Below are calculated values of the electron affinity and minimum direct gap for 15 films that contain aluminium, obtained with HSE06@PBE in GPAW 26.7.0. The geometries used here come from earlier relaxations with PBEsol.

| crystal | crystal structure | film | electron affinity (eV) | minimum direct gap (eV) |
|---|---|---|---|---|
| Y2AlInN4(11-20) | P3m1 | 7.2 Å | 2.3 | 2.23 |
| Al5GaN6(10-10) | – | 9 Å, Al at the surface | 2.7 | 4.11 |
| AlGa2In2P5(010) | Cm | 4.0 Å | 3.4 | 2.79 |
| Al2InP3(100) | I-4m2 | 4.0 Å | 3.5 | 2.83 |
| Al2In3As5(100) | Imm2 | 4.2 Å | 3.5 | 2.23 |
| Al3In3SbAs3P2(10-10) | P31m | 12.4 Å | 3.7 | 1.86 |
| Al2In3As2P3(010) | Cm | 8.2 Å | 3.7 | 2.13 |
| Al2GaP2N(010) | – | 12 Å, N at the surface | 3.7 | 1.50 |
| AlGaInSb3(010) | Imm2 | 8.9 Å | 3.7 | 1.14 |
| AlGa3In2As6(10-10) | P31m | 18.4 Å | 3.9 | 1.33 |
| AlGaInN3(11-20) | P3m1 | 6.5 Å | 4.1 | 2.26 |
| Al2BAs3(11-20) | P3m1 | 7.6 Å | 4.1 | 1.56 |
| Al5As4P(100) | I-4 | 8.9 Å | 4.5 | 0.78 |
| Al4GaAs5(100) | Imm2 | 6.0 Å | 4.9 | 1.13 |
| Al5As3P2(100) | Imm2 | 5.9 Å | 5.0 | 1.14 |

On the whole, crystals with a larger minimum direct gap tend to have a smaller electron affinity, although the trend is not without exceptions. AlGaInN3(11-20) and Al3In3SbAs3P2(10-10) run against this tendency. Although the minimum direct gap of AlGaInN3(11-20) is larger, 2.26 eV as against 1.86 eV, its electron affinity (4.1 eV) is larger than that of Al3In3SbAs3P2(10-10) (3.7 eV). The same holds for Al2InP3(100) relative to Y2AlInN4(11-20), where the minimum direct gap is larger for Al2InP3(100) (2.83 eV versus 2.23 eV) while the electron affinity is larger for Al2InP3(100), at 3.5 eV against 2.3 eV. The mean electron affinity is 4.2 eV among the 8 crystals that contain arsenic and 3.3 eV among those that do not. At one end of the range sits Al5As3P2(100), whose electron affinity is 5.0 eV, and at the other end sits Y2AlInN4(11-20), with 2.3 eV. A similar minimum direct gap, 1.14 eV for AlGaInSb3(010) and 1.13 eV for Al4GaAs5(100), does not mean a similar electron affinity here: the values are 3.7 eV and 4.9 eV.